The following table holds calculated density and mean nearest-neighbour distance for 10 crystals of two elements. The calculations used r2SCAN+D3(BJ)-ATM and were run in the unnamed plane-wave code. The mean atomic mass is not a result of the calculations but follows directly from the formula.

```
crystal             density (g/cm³)  mean atomic mass (u)  mean nearest-neighbour distance (Å)
Ga4C3 (R-3m)                  6.111                 44.99                               2.0028
CuAg3 (Cu3Au type)           10.222                 96.79                               2.8120
Cu3Sn (P6_3/mmc)              9.252                 77.34                               2.6019
Ga2O3 (P6_3/mmc)              6.142                 37.49                               1.9388
Hf3N4 (I-43d)                 9.184                 84.50                               2.0479
ZnSe (zinc blende)            5.336                 72.18                               2.4434
SeO3 (R-3c)                   5.579                 31.74                               1.8079
TaC (rock salt)              14.504                 96.48                               2.2271
In4Ag3 (I4/mmm)               8.604                111.84                               2.9910
SrCl2 (Pnnm)                  2.741                 52.84                               2.8856
```

The density ranges from 2.741 g/cm³ for SrCl2 to 14.504 g/cm³ for TaC. In most cases, where the mean atomic mass is higher, the density is higher too. ZnSe and Ga2O3 go against this tendency: ZnSe has the higher mean atomic mass of the two (72.18 u against 37.49 u), yet its density, 5.336 g/cm³, is lower than that of Ga2O3, 6.142 g/cm³. Since density is mean atomic mass over volume per atom, ZnSe can fall below Ga2O3 in density despite its heavier atoms. Its atoms occupy more room, at 22.5 Å³ compared with 10.1 Å³.